**Results for crystals that contain ruthenium: Drude plasma energy, degree of spin polarisation near the Fermi level, mean nearest-neighbour distance and maximum atomic spin moment**

Below are 12 crystals that contain ruthenium. Their Drude plasma energy, degree of spin polarisation near the Fermi level, mean nearest-neighbour distance and maximum atomic spin moment come from calculations with PBEsol, run in VASP.

| crystal | structure | Drude plasma energy (eV) | degree of spin polarisation (%) | mean nearest-neighbour distance (Å) | max. spin moment of an atom (μB) |
|---|---|---|---|---|---|
| TiAl2Ru | Heusler | 4.27 | 55.35 | 2.65 | 0.35 |
| NiCu2Ru | I4/mmm | 3.43 | 51.63 | 2.54 | 0.97 |
| Co2NiRu | P-6m2 | 5.61 | 35.19 | 2.46 | 1.30 |
| CoNi2Ru | R-3m | 6.30 | 33.79 | 2.48 | 1.68 |
| CoCuRu2 | Pmm2 | 4.73 | 22.87 | 2.55 | 1.29 |
| Co2Ru | CdI2 type | 7.41 | 22.83 | 2.47 | 1.33 |
| NiIrRuGe | P4mm | 4.97 | 14.28 | 2.55 | 0.68 |
| CoRu | P4/nmm | 7.43 | 12.87 | 2.49 | 1.24 |
| Ni2CuRu | R3m | 5.39 | 12.66 | 2.48 | 0.27 |
| CoRu2 | P-3m1 | 6.70 | 6.81 | 2.52 | 1.35 |
| CoRu2Mo | P-6m2 | 6.30 | 1.04 | 2.57 | 1.19 |
| Co2IrRu | P4/mmm | 7.57 | 0.05 | 2.55 | 0.76 |

The degree of spin polarisation near the Fermi level and the Drude plasma energy tend to move in opposite directions. A crystal with a higher degree of spin polarisation near the Fermi level usually has a lower Drude plasma energy. Not every pair fits. Compare CoNi2Ru (degree of spin polarisation near the Fermi level 33.79 %, Drude plasma energy 6.30 eV) with NiIrRuGe (degree of spin polarisation near the Fermi level 14.28 %, Drude plasma energy 4.97 eV). The degree of spin polarisation near the Fermi level is higher for CoNi2Ru, and yet the Drude plasma energy is higher. Likewise, compare Co2Ru with Ni2CuRu. The degree of spin polarisation near the Fermi level is higher for Co2Ru, at 22.83 % rather than 12.66 %. The Drude plasma energy does not follow this order. It is higher for Co2Ru, 7.41 eV against 5.39 eV. It helps to look at a subset. Among the crystals, 8 contain cobalt. Their mean Drude plasma energy is 6.51 eV, against 4.51 eV for the remaining ones. The highest Drude plasma energy in this set belongs to Co2IrRu, and the lowest Drude plasma energy belongs to NiCu2Ru. Their values are 7.57 eV and 3.43 eV. Compare CoRu with Ni2CuRu. With a degree of spin polarisation near the Fermi level of 12.87 % and 12.66 %, the two are close. With a Drude plasma energy of 7.43 eV and 5.39 eV, they are not.